I used CP2K 2026.2 with rev-vdW-DF2 to calculate the density of states near the Fermi level and substitution energy of 8 arsenic-doped crystals, and the table lists the results.

| crystal | crystal structure | defect | DOS within 0.4 eV of the Fermi level (states/eV per atom) | substitution energy (eV) |
|---|---|---|---|---|
| TiMoTe2Se2 | P3m1 | As-doped, cell of 24 atoms | 0.486 | 1.069 |
| ZrMoTe2Se2 | P3m1 | As-doped, cell of 24 atoms | 0.406 | 1.595 |
| HfSnTe2S2 | Imma | As-doped, cell of 24 atoms | 0.371 | 1.069 |
| TaMoS4 | P-6m2 | As-doped, cell of 24 atoms | 0.365 | 2.525 |
| Pt5Se7S3 | P3m1 | As-doped, cell of 45 atoms | 0.232 | 0.247 |
| HfTe2 | CdI2 type | As-doped, cell of 27 atoms | 0.231 | 0.684 |
| GePb | zinc blende | As-doped, cell of 32 atoms | 0.204 | -0.180 |
| Si3C | P-4m2 | As-doped, +1.2% biaxial strain in the (001) plane, cell of 32 atoms | 0.093 | 0.014 |

- Among these crystals, the substitution energy reaches its maximum of 2.525 eV for As-doped TaMoS4 and its minimum of -0.180 eV for As-doped GePb.
- The table shows a general trend of higher substitution energies in crystals with higher densities of states near the Fermi level.
- As-doped TiMoTe2Se2 does not fit this tendency: its density of states near the Fermi level is higher than that of As-doped TaMoS4 (0.486 states/eV per atom against 0.365 states/eV per atom), yet its substitution energy is lower (1.069 eV against 2.525 eV).

The energies listed are those of neutral defects, where atoms are exchanged with the pure elements.